## Minimum optical phonon frequency, maximum zone-centre phonon frequency without LO shift and band gap for a set of crystals of space group P4/mmm that contain oxygen

The table lists the minimum optical phonon frequency, maximum zone-centre phonon frequency without LO shift and band gap of 11 crystals of space group P4/mmm that contain oxygen, calculated with WC in SIESTA 5.4.2.

| crystal | min. optical phonon at Γ (cm⁻¹) | max. phonon at Γ, no LO shift (cm⁻¹) | band gap (eV) |
|---|---|---|---|
| BaCa2PbO | 49.6 | 305.6 | 0.000 |
| InAgO | -66.9 | 336.6 | 0.000 |
| LiInO | 79.0 | 382.0 | 0.000 |
| NaAgO | 73.2 | 591.4 | 0.000 |
| Ba2ZrPbO6 | -72.5 | 734.5 | 1.071 |
| Sr2NbPbO6 | -201.4 | 741.0 | 0.000 |
| ZrTiPb2O6 | -203.6 | 749.2 | 1.649 |
| ZrTiSn2O6 | -209.6 | 761.4 | 1.155 |
| Sr2ZrPbO6 | -180.7 | 783.7 | 1.443 |
| Ca2ZrSnO6 | -158.4 | 829.7 | 2.389 |
| Mg2ZrSnO6 | -257.5 | 862.2 | 0.700 |

Although the maximum zone-centre phonon frequency without LO shift of Sr2NbPbO6 (741.0 cm⁻¹) is close to that of ZrTiPb2O6 (749.2 cm⁻¹), their band gap differs markedly: 0.000 eV against 1.649 eV. The band gap tends to increase with the maximum zone-centre phonon frequency without LO shift: crystals whose maximum zone-centre phonon frequency without LO shift is higher mostly have a larger band gap. Mg2ZrSnO6 and ZrTiPb2O6 do not follow this trend. Mg2ZrSnO6 has the higher maximum zone-centre phonon frequency without LO shift (862.2 cm⁻¹ against 749.2 cm⁻¹), but its band gap is smaller (0.700 eV against 1.649 eV). Averaged over the 6 crystals that contain zirconium, the band gap is 1.401 eV, while the other crystals give a mean of 0.000 eV. WC typically underestimates band gaps relative to measurement. Negative frequencies in the table denote imaginary modes. Their presence indicates that the structure is not stable in this form.